For 13 crystals that contain indium, PBEsol calculations in VASP 6.6.1 yield the effective electron mass and formation energy shown in the table.

| crystal | structure | electron mass (mₑ) | formation energy (eV/atom) |
|---|---|---|---|
| ScIn3Si4O14 | C2 | 0.409 | −2.5776 |
| LuGaIn2O6 | R3 | 0.248 | −2.2347 |
| Al3InB2N6 | P1 | 0.420 | −1.0365 |
| LiInS2 | R-3m | 0.457 | −0.9331 |
| Al3In2B3N8 | Pm | 0.322 | −0.7522 |
| YAlIn2N4 | P3m1 | 0.141 | −0.6631 |
| Ga5InN6 | Cm | 0.136 | −0.4941 |
| YGaIn4N6 | Cm | 0.109 | −0.3659 |
| Al2GaIn2As2P3 | Pm | 0.107 | −0.3288 |
| AlGa3In2P6 | P3m1 | 0.174 | −0.3277 |
| Ga4In2As3P3 | P1 | 0.046 | −0.2869 |
| GaIn3P4 | P3m1 | 0.073 | −0.2206 |
| Al3GaInSb5 | Cm | 0.049 | −0.0994 |

- A higher formation energy usually goes with a smaller effective electron mass in this set.
- The trend fails for LiInS2 against ScIn3Si4O14: LiInS2 leads in formation energy (−0.9331 eV/atom against −2.5776 eV/atom), but its effective electron mass is larger (0.457 mₑ against 0.409 mₑ).
- The 8 crystals that contain gallium have a mean effective electron mass of 0.118 mₑ, the others 0.350 mₑ.
- LiInS2 has the largest effective electron mass in the table, at 0.457 mₑ, and Ga4In2As3P3 the smallest, at 0.046 mₑ.